### The density, volume per atom and formation energy of crystals that contain copper

The table lists the calculated density, volume per atom and formation energy of 9 crystals that contain copper, obtained at the LDA level with VASP. No calculation was needed for the mean atomic mass, which followed from each formula.

```json
[
  {"crystal": "Cu2GeS3 (Cc)", "density (g/cm³)": 4.7, "volume per atom (Å³)": 17.48, "formation energy (eV/atom)": -0.4469, "mean atomic mass (u)": 49.32},
  {"crystal": "In2CuAsSe2 (I-4m2)", "density (g/cm³)": 5.9, "volume per atom (Å³)": 24.76, "formation energy (eV/atom)": -0.3279, "mean atomic mass (u)": 87.67},
  {"crystal": "Al2Cu (antifluorite)", "density (g/cm³)": 4.3, "volume per atom (Å³)": 15.29, "formation energy (eV/atom)": -0.2094, "mean atomic mass (u)": 39.17},
  {"crystal": "CuAgS (Cmcm)", "density (g/cm³)": 6.6, "volume per atom (Å³)": 16.97, "formation energy (eV/atom)": -0.1364, "mean atomic mass (u)": 67.83},
  {"crystal": "InNi2Cu (P4/mmm)", "density (g/cm³)": 9.9, "volume per atom (Å³)": 12.37, "formation energy (eV/atom)": -0.1052, "mean atomic mass (u)": 73.94},
  {"crystal": "Cu3Ag2PdSn2 (Pm)", "density (g/cm³)": 10.3, "volume per atom (Å³)": 15.14, "formation energy (eV/atom)": -0.0884, "mean atomic mass (u)": 93.78},
  {"crystal": "NaCu2Au2P4 (P-3m1)", "density (g/cm³)": 6.7, "volume per atom (Å³)": 18.31, "formation energy (eV/atom)": -0.0034, "mean atomic mass (u)": 74.21},
  {"crystal": "NiCu (C2/m)", "density (g/cm³)": 9.7, "volume per atom (Å³)": 10.44, "formation energy (eV/atom)": 0.0181, "mean atomic mass (u)": 61.12},
  {"crystal": "CuRh (P3m1)", "density (g/cm³)": 11.2, "volume per atom (Å³)": 12.33, "formation energy (eV/atom)": 0.0694, "mean atomic mass (u)": 83.23}
]
```

At one end of the range was In2CuAsSe2, with a volume per atom of 24.76 Å³. At the other was NiCu, with 10.44 Å³. The formation energy and the volume per atom tended to move in opposite directions in this table. Not every pair followed this tendency. NaCu2Au2P4 had the higher formation energy (-0.0034 eV/atom against -0.2094 eV/atom for Al2Cu), yet its volume per atom was larger: 18.31 Å³ against 15.29 Å³.